The Fermi velocity and density of states near the Fermi level of crystals of three elements

The following table contains the Fermi velocity and density of states near the Fermi level of 16 crystals of three elements. These values were obtained by calculation with SCAN, run in GPAW. Prior to these calculations, PBEsol had been used to relax the crystal structures. No calculation was needed for the mean atomic mass, which was derived from the formula of each crystal.

```
crystal                mean Fermi velocity (×10⁵ m/s)  DOS within 0.2 eV of the Fermi level (states/eV per atom)  mean atomic mass (u)
TiNiSb (half-Heusler)                            2.81                                                      0.923                  76.1
YInAg2 (Heusler)                                 7.95                                                      0.308                 104.9
NbSi2B (R3m)                                     5.73                                                      0.376                  40.0
Li2InAu (F-43m)                                 11.21                                                      0.287                  81.4
AlGaAu (half-Heusler)                           12.00                                                      0.278                  97.9
ScInPd2 (Heusler)                                7.08                                                      0.450                  93.2
TiNbMo2 (Heusler)                                5.15                                                      1.082                  83.2
YInAu2 (Heusler)                                 9.05                                                      0.392                 149.4
ZnPd2Bi (Heusler)                                8.16                                                      0.285                 121.8
ScTaH2 (Pmmm)                                    3.97                                                      0.308                  57.0
Si2GeC (R3m)                                     8.35                                                      0.222                  35.2
HfTiGe2 (Amm2)                                   4.44                                                      0.396                  92.9
TaWMo (I4mm)                                     8.65                                                      0.365                 153.6
FeCoN2 (P-4m2)                                   3.26                                                      0.598                  35.7
Li2GaAu (F-43m)                                 10.99                                                      0.279                  70.1
Ti2NiMo (Heusler)                                3.56                                                      0.460                  62.6
```

Crystals with a higher Fermi velocity tended to have a lower density of states near the Fermi level. This tendency did not hold for Li2InAu and Si2GeC. Although Li2InAu had the higher Fermi velocity (11.21 ×10⁵ m/s against 8.35 ×10⁵ m/s), its density of states near the Fermi level of 0.287 states/eV per atom was higher than the 0.222 states/eV per atom of Si2GeC. A mean Fermi velocity of 10.81 ×10⁵ m/s was found for the 4 crystals that contain gold, against 5.76 ×10⁵ m/s for the rest.